Crystals of space group C2/m compared by minimum optical phonon frequency, volume per atom and maximum zone-centre phonon frequency without LO shift

Calculations with PET-OMat-S in UPET supplied the minimum optical phonon frequency, volume per atom and maximum zone-centre phonon frequency without LO shift shown for the 18 crystals of space group C2/m in this table.

| crystal | min. optical phonon at Γ (cm⁻¹) | volume per atom (Å³) | max. phonon at Γ, no LO shift (cm⁻¹) |
|---|---|---|---|
| CrMo3N2 | 82.4 | 11.6 | 614.02 |
| Na2TaO3 | 84.3 | 12.1 | 634.90 |
| Ti3CN2 | 173.1 | 9.8 | 682.69 |
| Al7Co | 70.2 | 15.1 | 400.87 |
| ZrHfNb4N6 | −60.1 | 11.4 | 609.01 |
| Nb3CN2 | 104.6 | 11.3 | 687.65 |
| Li2FeCoO4 | 191.0 | 8.8 | 539.76 |
| Ti5VC6 | 223.1 | 10.0 | 715.52 |
| FeNiB8 | 132.9 | 7.5 | 897.88 |
| Zr2NbWC4 | 95.8 | 11.8 | 660.37 |
| LiNiAgTe2 | −143.3 | 25.6 | 446.44 |
| Al3Cu3Ag2 | −67.1 | 14.7 | 308.55 |
| Na4NiPdAs4 | 50.3 | 22.2 | 314.83 |
| ZrVCr4C4 | 127.0 | 10.5 | 698.40 |
| Zr2GaSi3 | 113.1 | 17.2 | 403.19 |
| CaHfMn4Si4 | 93.3 | 15.0 | 443.13 |
| Cu2Pd5 | 84.8 | 14.4 | 208.99 |
| Li2NbMn3O8 | −195.7 | 11.5 | 691.96 |

The volume per atom ranges from 7.5 Å³ for FeNiB8 to 25.6 Å³ for LiNiAgTe2. The volume per atom and the maximum zone-centre phonon frequency without LO shift largely move against each other, and a lower maximum zone-centre phonon frequency without LO shift is found mostly among the crystals whose volume per atom is larger.

Not every pair follows it, however. For LiNiAgTe2 the volume per atom is 25.6 Å³ and for Cu2Pd5 it is 14.4 Å³, so LiNiAgTe2 has the larger volume per atom, but its maximum zone-centre phonon frequency without LO shift of 446.44 cm⁻¹ is higher than the 208.99 cm⁻¹ found for Cu2Pd5. Taking only the 3 crystals that contain nickel, the volume per atom averages 18.4 Å³, whereas the others average 12.3 Å³. Negative values in the phonon table stand for imaginary frequencies, which show that the structure is not stable in this form. Whether every one of these crystals can be synthesised is not something these calculations reveal, and some are known only as hypothetical structures.